Data memo: minimum direct gap and maximum zone-centre phonon frequency without LO shift of crystals of two elements

For each of 8 crystals of two elements, the minimum direct gap and maximum zone-centre phonon frequency without LO shift were calculated with revPBE using the unnamed plane-wave code and are given in the table below.

| crystal | structure | minimum direct gap (eV) | max. phonon at Γ, no LO shift (cm⁻¹) |
|---|---|---|---|
| SnO2 | P4_2/nmc | 0.77 | 671.8 |
| Ta2O5 | Cmmm | 2.84 | 812.5 |
| CaTe | rock salt | 2.73 | 141.3 |
| Si3Sn | P-4m2 | 0.55 | 436.4 |
| TiO2 | P4_2/mnm | 1.87 | 755.3 |
| CaSe | rock salt | 3.11 | 159.7 |
| HfO2 | P4_2/nmc | 4.78 | 638.3 |
| MgTe | NiAs type | 1.75 | 292.7 |

No clear relation between the maximum zone-centre phonon frequency without LO shift and the minimum direct gap is apparent in these data. The extremes of minimum direct gap are 4.78 eV for HfO2 and 0.55 eV for Si3Sn.